**Computed gap between filled and empty levels and maximum atomic spin moment for point defects in crystals that contain carbon**

Listed below are the gap between filled and empty levels and maximum atomic spin moment of 8 point defects in crystals that contain carbon, as calculated with r2SCAN in VASP. The calculations were carried out on structures that had already been relaxed with PBEsol.

| crystal | crystal structure | defect | gap between filled and empty levels (eV) | max. spin moment of an atom (μB) |
|---|---|---|---|---|
| NiCN2 | Cmcm | C-on-N antisite, cell of 32 atoms | 0.00 | 1.423 |
| MgH4C4O4 | C2 | H interstitial, cell of 27 atoms | 1.57 | 0.386 |
| Si4SnC5 | Cm | Si vacancy (site 3 of 4), cell of 29 atoms | 0.00 | 0.362 |
| SiC | wurtzite | 25% Sb, −0.75% biaxial strain in the (0001) plane | 0.34 | 0.358 |
| Na2PdC2 | P-3m1 | Pd-on-Na antisite, −2% biaxial strain in the (0001) plane, cell of 30 atoms | 0.00 | 0.309 |
| LiCSN | P6_3mc | Pb-doped, cell of 32 atoms | 0.00 | 0.249 |
| CaMgC2O6 | R-3 | Mg vacancy, cell of 39 atoms | 0.02 | 0.155 |
| C | – | P-doped, sheet, cell of 32 atoms | 0.58 | 0.122 |

No clear relation between maximum atomic spin moment and gap between filled and empty levels is apparent in this table.